The table below lists the substitution energy and maximum gap near the Fermi level of 6 tellurium-doped crystals, calculated with PBE+D3(BJ) in Quantum ESPRESSO.

| crystal | crystal structure | defect | substitution energy (eV) | max. gap near the Fermi level (eV) |
|---|---|---|---|---|
| In2SeS | R3m | Te-doped, cell of 28 atoms | 0.7 | 0.55 |
| SbSI | Pnma | Te-doped, cell of 24 atoms | 1.8 | 1.02 |
| GaIn3Se3S | P3m1 | Te-doped, cell of 32 atoms | 0.8 | 0.47 |
| SiPCl | Cc | Te-doped, cell of 30 atoms | 1.6 | 0.43 |
| SnPb2I4Br2 | P3m1 | Te-doped, cell of 36 atoms | 2.5 | 1.60 |
| GaInSe2 | R3m | Te-doped, cell of 28 atoms | 0.6 | 0.33 |

The crystals Te-doped SnPb2I4Br2 and Te-doped GaInSe2 mark the two ends of the range in maximum gap near the Fermi level, with 1.60 eV and 0.33 eV, respectively. Crystals with a higher substitution energy tend to have a larger maximum gap near the Fermi level as well, although the relation is not strict. The trend does not hold for all pairs. The substitution energy of Te-doped SiPCl is higher than that of Te-doped In2SeS (1.6 eV against 0.7 eV), but its maximum gap near the Fermi level is smaller (0.43 eV against 0.55 eV). Averaged over the 3 crystals that contain indium, the maximum gap near the Fermi level is 0.45 eV. The average for the other crystals is 1.02 eV.

The defects are neutral, and their energies are for atoms exchanged with the pure elements.